Table of formation energy, density and volume per atom for crystals of four elements

The data set covers 18 crystals of four elements. For each crystal it gives formation energy, density and volume per atom, calculated with PBE using VASP 6.6.1.

\begin{tabular}{lrrrr}
\hline
crystal & structure & formation energy (eV/atom) & density (g/cm³) & volume per atom (Å³) \\
\hline
Na2YAuCl6 & Fm-3m & -1.469 & 3.01 & 30.1 \\
Li2ScVO4 & P2/m & -2.587 & 3.73 & 9.7 \\
Cs2GePbI6 & P4/m & -1.039 & 4.60 & 47.2 \\
GaIn2Sb2P & Cm & -0.160 & 5.18 & 30.7 \\
Si4SnPbC4 & P3m1 & 0.289 & 5.34 & 15.1 \\
KLuZr2O6 & Pmm2 & -3.123 & 5.43 & 15.1 \\
GaInSbN & P222\_1 & 0.201 & 5.91 & 22.5 \\
Li2BiSbTe4 & Pmma & -0.409 & 5.99 & 29.6 \\
Zn2Hg2SeS3 & Pmm2 & -0.436 & 6.06 & 24.2 \\
Sr3CaHg2Sn2 & P-4m2 & -0.657 & 6.09 & 32.1 \\
Sr2HfTiO6 & Pmm2 & -3.258 & 6.18 & 13.4 \\
Sr2SnPbO6 & Fm-3m & -1.880 & 6.70 & 14.8 \\
Ca2Hg2CS & P-6 & -0.110 & 6.78 & 21.4 \\
Cd4Bi6ICl & C2 & -0.165 & 6.92 & 37.3 \\
SrHfRu2Si2 & P4mm & -0.526 & 7.05 & 20.6 \\
Pb4Te2SeS & C2/m & -0.470 & 7.80 & 31.8 \\
K2Au8GeSn3 & Fmm2 & -0.216 & 10.23 & 24.1 \\
Al5CoPt3Ru & Amm2 & -0.849 & 10.58 & 13.8 \\
\hline
\end{tabular}

The density ranges from 3.01 g/cm³ for Na2YAuCl6 to 10.58 g/cm³ for Al5CoPt3Ru. In this table, density and formation energy show no clear relation. Sr3CaHg2Sn2 and Sr2HfTiO6 have nearly the same density, 6.09 g/cm³ and 6.18 g/cm³. Their formation energies differ clearly, at -0.657 eV/atom and -3.258 eV/atom.